### Calculated values of mean nearest-neighbour distance, Poisson's ratio and transverse speed of sound for crystals that contain mercury

The table below lists the mean nearest-neighbour distance, Poisson's ratio and transverse speed of sound of 19 crystals that contain mercury, which I calculated with Stillinger-Weber in LAMMPS 22 Jul 2025.

<table>
<tr><th>crystal</th><th>structure</th><th>mean nearest-neighbour distance (Å)</th><th>Poisson's ratio</th><th>transverse speed of sound (km/s)</th></tr>
<tr><td>Cd2HgS3</td><td>P3m1</td><td>2.528</td><td>0.266</td><td>2.464</td></tr>
<tr><td>CdHgS2</td><td>P3m1</td><td>2.529</td><td>0.286</td><td>2.273</td></tr>
<tr><td>ZnCd2HgSe2S2</td><td>Aem2</td><td>2.483</td><td>0.286</td><td>2.311</td></tr>
<tr><td>Cd4HgTe3Se2</td><td>Imm2</td><td>2.717</td><td>0.297</td><td>1.859</td></tr>
<tr><td>Cd3HgTe3S</td><td>Imm2</td><td>2.656</td><td>0.302</td><td>1.840</td></tr>
<tr><td>Zn3Cd2HgTe3Se3</td><td>P31m</td><td>2.595</td><td>0.321</td><td>1.913</td></tr>
<tr><td>ZnCd3Hg4Te8</td><td>Cm</td><td>2.758</td><td>0.326</td><td>1.571</td></tr>
<tr><td>Zn5HgSe2S4</td><td>Cm</td><td>2.385</td><td>0.328</td><td>2.454</td></tr>
<tr><td>Zn2HgTe2Se</td><td>P3m1</td><td>2.579</td><td>0.338</td><td>1.749</td></tr>
<tr><td>Hg5Se4S</td><td>R3m</td><td>2.602</td><td>0.339</td><td>1.556</td></tr>
<tr><td>Zn4Hg2Te4SeS</td><td>C2</td><td>2.550</td><td>0.339</td><td>1.799</td></tr>
<tr><td>Hg2SeS</td><td>R3m</td><td>2.561</td><td>0.340</td><td>1.631</td></tr>
<tr><td>Hg6TeSe3S2</td><td>C2</td><td>2.587</td><td>0.342</td><td>1.548</td></tr>
<tr><td>HgS</td><td>wurtzite</td><td>2.537</td><td>0.342</td><td>1.776</td></tr>
<tr><td>Hg4TeSe2S</td><td>P-42m</td><td>2.606</td><td>0.343</td><td>1.506</td></tr>
<tr><td>Hg2TeSe</td><td>P-4m2</td><td>2.686</td><td>0.345</td><td>1.403</td></tr>
<tr><td>ZnHg3Te3S</td><td>Pmm2</td><td>2.597</td><td>0.346</td><td>1.504</td></tr>
<tr><td>Hg3TeSeS</td><td>P3m1</td><td>2.625</td><td>0.351</td><td>1.437</td></tr>
<tr><td>ZnHgS2</td><td>P-4m2</td><td>2.401</td><td>0.371</td><td>1.884</td></tr>
</table>

The lowest transverse speed of sound in this set is that of Hg2TeSe (1.403 km/s), and the highest is that of Cd2HgS3 (2.464 km/s). Crystals with a higher Poisson's ratio tend to have a lower transverse speed of sound, although the trend is not without exceptions. The tendency does not hold for ZnHgS2 and Hg5Se4S. The Poisson's ratio of ZnHgS2 is higher (0.371, against 0.339 for Hg5Se4S). Its transverse speed of sound is higher (1.884 km/s, against 1.556 km/s).